Here we look at 18 point defects in crystals that contain titanium. For each one, the distance to the site's neighbours, change in volume per atom and density of states near the Fermi level were computed with PBEsol, using the unnamed plane-wave code, and the results are collected in the table.

```json
[
  {"crystal": "TiSe", "crystal structure": "Pnma", "defect": "25% Sn", "mean distance to neighbours (Å)": 2.98, "change in volume (%)": 12.5, "DOS within 0.4 eV of the Fermi level (states/eV per atom)": 0.673},
  {"crystal": "TiNbCN", "crystal structure": "R3m", "defect": "25% Cl", "mean distance to neighbours (Å)": 2.41, "change in volume (%)": 6.3, "DOS within 0.4 eV of the Fermi level (states/eV per atom)": 0.420},
  {"crystal": "Sr2TiFeO6", "crystal structure": "P4/mmm", "defect": "In-doped, cell of 40 atoms", "mean distance to neighbours (Å)": 2.09, "change in volume (%)": 2.4, "DOS within 0.4 eV of the Fermi level (states/eV per atom)": 0.119},
  {"crystal": "Ti4O5", "crystal structure": "I4/m", "defect": "Ag-doped, cell of 36 atoms", "mean distance to neighbours (Å)": 2.27, "change in volume (%)": 2.3, "DOS within 0.4 eV of the Fermi level (states/eV per atom)": 0.381},
  {"crystal": "Ti", "crystal structure": "hcp", "defect": "2.08% Sr", "mean distance to neighbours (Å)": 3.01, "change in volume (%)": 1.7, "DOS within 0.4 eV of the Fermi level (states/eV per atom)": 1.287},
  {"crystal": "TiCr2", "crystal structure": "cubic Laves", "defect": "Hf-doped, cell of 24 atoms", "mean distance to neighbours (Å)": 2.87, "change in volume (%)": 1.3, "DOS within 0.4 eV of the Fermi level (states/eV per atom)": 0.671},
  {"crystal": "Ti3Al2Ni3", "crystal structure": "Pm", "defect": "16.7% Cu", "mean distance to neighbours (Å)": 2.78, "change in volume (%)": 1.2, "DOS within 0.4 eV of the Fermi level (states/eV per atom)": 0.927},
  {"crystal": "TiAl3", "crystal structure": "I4/mmm", "defect": "4.17% Hg", "mean distance to neighbours (Å)": 2.81, "change in volume (%)": 1.0, "DOS within 0.4 eV of the Fermi level (states/eV per atom)": 0.420},
  {"crystal": "Ti3AlC", "crystal structure": "Pm-3m", "defect": "Pb-doped, cell of 40 atoms", "mean distance to neighbours (Å)": 2.99, "change in volume (%)": 0.7, "DOS within 0.4 eV of the Fermi level (states/eV per atom)": 0.701},
  {"crystal": "HfTiW2Si4", "crystal structure": "Pm", "defect": "As-doped, cell of 32 atoms", "mean distance to neighbours (Å)": 2.65, "change in volume (%)": 0.6, "DOS within 0.4 eV of the Fermi level (states/eV per atom)": 0.531},
  {"crystal": "Ti2Rh", "crystal structure": "I4/mmm", "defect": "5.56% Nb", "mean distance to neighbours (Å)": 2.88, "change in volume (%)": 0.6, "DOS within 0.4 eV of the Fermi level (states/eV per atom)": 0.623},
  {"crystal": "TiC", "crystal structure": "rock salt", "defect": "Mg-doped, cell of 54 atoms", "mean distance to neighbours (Å)": 2.22, "change in volume (%)": 0.5, "DOS within 0.4 eV of the Fermi level (states/eV per atom)": 0.197},
  {"crystal": "TiNbGe4", "crystal structure": "F222", "defect": "25% Ta", "mean distance to neighbours (Å)": 2.79, "change in volume (%)": 0.4, "DOS within 0.4 eV of the Fermi level (states/eV per atom)": 0.372},
  {"crystal": "TiAl2NiCu4", "crystal structure": "Pmmm", "defect": "12.5% Ge, +1% biaxial strain in the (010) plane", "mean distance to neighbours (Å)": 2.66, "change in volume (%)": 0.3, "DOS within 0.4 eV of the Fermi level (states/eV per atom)": 0.576},
  {"crystal": "Ti2Si3Ge", "crystal structure": "P2", "defect": "Ga-doped, cell of 36 atoms", "mean distance to neighbours (Å)": 2.69, "change in volume (%)": 0.2, "DOS within 0.4 eV of the Fermi level (states/eV per atom)": 0.385},
  {"crystal": "TiAu", "crystal structure": "P4/nmm", "defect": "12.5% Ag", "mean distance to neighbours (Å)": 2.97, "change in volume (%)": -0.1, "DOS within 0.4 eV of the Fermi level (states/eV per atom)": 0.592},
  {"crystal": "TiWPC", "crystal structure": "R3m", "defect": "O-doped, cell of 28 atoms", "mean distance to neighbours (Å)": 2.54, "change in volume (%)": -1.0, "DOS within 0.4 eV of the Fermi level (states/eV per atom)": 0.459},
  {"crystal": "ZrTiF6", "crystal structure": "Fm-3m", "defect": "Nb-doped, cell of 32 atoms", "mean distance to neighbours (Å)": 2.04, "change in volume (%)": -1.0, "DOS within 0.4 eV of the Fermi level (states/eV per atom)": 0.520}
]
```

Of all the crystals listed, Ti with 2.08% Sr has the highest density of states near the Fermi level and In-doped Sr2TiFeO6 the lowest density of states near the Fermi level, with 1.287 states/eV per atom and 0.119 states/eV per atom. Sort the rows by density of states near the Fermi level and the distance to the site's neighbours mostly climbs along with it, so a higher density of states near the Fermi level usually means a larger distance to the site's neighbours. Not every pair follows this rule. Nb-doped ZrTiF6 has a higher density of states near the Fermi level than TiNbGe4 with 25% Ta (0.520 states/eV per atom against 0.372 states/eV per atom), yet its distance to the site's neighbours is smaller: 2.04 Å against 2.79 Å.